Listed below are 16 crystals of space group Fm-3m with their bulk modulus and volume per atom, calculated in Quantum ESPRESSO at the PBEsol level.

| crystal | bulk modulus (GPa) | volume per atom (Å³) |
|---|---|---|
| Li3As | 40 | 14.0 |
| Sc6In2CN | 110 | 17.7 |
| Mg2FeH6 | 83 | 7.1 |
| Au7Pd | 182 | 16.6 |
| Na3Li | 9 | 32.3 |
| VCr3 | 262 | 11.5 |
| Cs2RbInF6 | 33 | 20.9 |
| Ca6SiGeO2 | 64 | 20.3 |
| Rb2InAgBr6 | 29 | 32.0 |
| Ca6Sb2AsN | 49 | 26.4 |
| Rb2MgZnH6 | 43 | 12.5 |
| Cs2GeF6 | 17 | 19.9 |
| K3Bi | 13 | 39.1 |
| Nb3W | 215 | 16.9 |
| Cu6AuPt | 191 | 12.5 |
| Na6AgAuO2 | 33 | 19.2 |

In the table, the volume per atom of K3Bi (39.1 Å³) is the largest, and that of Mg2FeH6 (7.1 Å³) the smallest. Across the table, the volume per atom mostly decreases as the bulk modulus increases.

Compared with Rb2MgZnH6, Sc6In2CN has a higher bulk modulus (110 GPa against 43 GPa) but a volume per atom that is larger (17.7 Å³ against 12.5 Å³). This pair runs against the tendency. A further exception concerns Nb3W and Mg2FeH6: Nb3W has the higher bulk modulus (215 GPa against 83 GPa), yet its volume per atom is larger (16.9 Å³ against 7.1 Å³).